# Table of distance to the site's neighbours and substitution energy for point defects in crystals that contain aluminium

The table lists the distance to the site's neighbours and substitution energy of 11 point defects in crystals that contain aluminium, calculated with PBE in VASP 6.6.1.

| crystal | crystal structure | defect | mean distance to neighbours (Å) | substitution energy (eV) |
|---|---|---|---|---|
| ZnAl | R-3m | In-doped, cell of 32 atoms | 2.9329 | 0.6 |
| AlIn3BiSb3 | R3m | Ge-doped, cell of 32 atoms | 2.8237 | 0.7 |
| Al2SbAs | P-4m2 | Sn-doped, cell of 32 atoms | 2.8022 | 1.2 |
| AlCuPt2 | P4/mmm | Ga-doped, cell of 32 atoms | 2.7362 | 0.9 |
| AlRu | CsCl type | Cu-doped, cell of 32 atoms | 2.6476 | 0.2 |
| Al2SbP | Ima2 | Si-doped, cell of 32 atoms | 2.4707 | 1.7 |
| AlGa3O6 | R3 | Pb-doped, cell of 40 atoms | 2.2768 | 7.4 |
| ScAl3N4 | Pmm2 | Pb-doped, cell of 32 atoms | 2.2763 | 5.9 |
| Al2O3 | R-3c | Pb-doped, cell of 40 atoms | 2.2623 | 8.4 |
| Al4AsP3 | R3m | C-doped, cell of 32 atoms | 2.0159 | 2.0 |
| LaAlO3 | I4/mcm | Ge-doped, cell of 40 atoms | 1.9119 | 6.2 |

The distance to the site's neighbours and the substitution energy tend to move in opposite directions: a larger distance to the site's neighbours usually comes with a lower substitution energy. The tendency does not hold for Pb-doped AlGa3O6 and C-doped Al4AsP3. Although Pb-doped AlGa3O6 has a larger distance to the site's neighbours (2.2768 Å against 2.0159 Å), its substitution energy of 7.4 eV is higher than the 2.0 eV of C-doped Al4AsP3. Likewise, the substitution energy of Ge-doped AlIn3BiSb3 is higher than that of Cu-doped AlRu (0.7 eV against 0.2 eV), even though Ge-doped AlIn3BiSb3 has the larger distance to the site's neighbours, 2.8237 Å against 2.6476 Å. Averaged over the 3 crystals that contain oxygen, the distance to the site's neighbours is 2.1503 Å. For the rest it is 2.5882 Å. The distance to the site's neighbours is largest for In-doped ZnAl, at 2.9329 Å, and smallest for Ge-doped LaAlO3, at 1.9119 Å. Only neutral defects are considered. Their energies assume that atoms are exchanged with the pure elements.